# Band gap and ionisation energy of films with (101) faces

Using Quantum ESPRESSO with PBE, we obtained the band gap and ionisation energy of 6 films with (101) faces, listed in the table below. Structures used here come from earlier relaxations with PBEsol.

| crystal | film | band gap (eV) | ionisation energy (eV) |
|---|---|---|---|
| Ge3Se2O4(101) | 7 Å, Se at the surface | 0.7 | 5.2 |
| Ti2SeO3(101) | 10 Å, Se at the surface | 0.9 | 6.3 |
| Ge3S2O4(101) | 7 Å, S at the surface | 1.1 | 6.2 |
| Ti2SO3(101) | 10 Å, S at the surface | 1.6 | 7.2 |
| TiO2(101) | 10 Å, O at the surface | 2.2 | 6.7 |
| GeO2(101) | 7 Å, O at the surface | 2.3 | 7.3 |

As the band gap grows, the ionisation energy tends to grow with it, though not in every case. An exception appears between Ge3S2O4(101) (band gap 1.1 eV, ionisation energy 6.2 eV) and Ti2SeO3(101) (band gap 0.9 eV, ionisation energy 6.3 eV). The band gap is larger for Ge3S2O4(101), but its ionisation energy is lower. The ionisation energy spans from 5.2 eV for Ge3Se2O4(101) to 7.3 eV for GeO2(101).